The table below lists the surface energy, minimum direct gap and ionisation energy of 10 films with (10-10) faces, all calculated with PBE in VASP.

```
crystal            crystal structure    film  surface energy (J/m²)  minimum direct gap (eV)  ionisation energy (eV)
CdZnS2(10-10)                 P6_3mc  10.4 Å                    0.4                     1.24                     5.7
Al5GaAs6(10-10)                 P31m  12.1 Å                    0.6                     1.68                     5.3
ZnTe(10-10)                 wurtzite  15.1 Å                    0.2                     1.45                     5.2
GaInS3(10-10)                    R32   7.4 Å                    0.0                     1.35                     6.3
ScInO3(10-10)               P6_3/mmc   9.0 Å                    1.0                     1.72                     5.6
ZnO(10-10)                  wurtzite   8.5 Å                    0.8                     1.03                     5.8
ScAl2Ga3N6(10-10)               P31m  14.6 Å                    1.9                     2.21                     5.9
Al6As5P(10-10)                  P31m  12.0 Å                    0.6                     1.69                     5.4
Li3Al2GaO6(10-10)               P31m   4.6 Å                    1.1                     2.23                     6.0
GaSb(10-10)                 wurtzite   3.8 Å                    0.3                     1.45                     4.9
```

A higher surface energy is usually found in the crystals with a larger minimum direct gap, although not in every case. Compare ZnTe(10-10) with ZnO(10-10). Although ZnTe(10-10) has a larger minimum direct gap (1.45 eV versus 1.03 eV), its surface energy is lower (0.2 J/m² versus 0.8 J/m²). Sorted from the highest surface energy to the lowest surface energy, the list starts with ScAl2Ga3N6(10-10) at 1.9 J/m² and ends with GaInS3(10-10) at 0.0 J/m².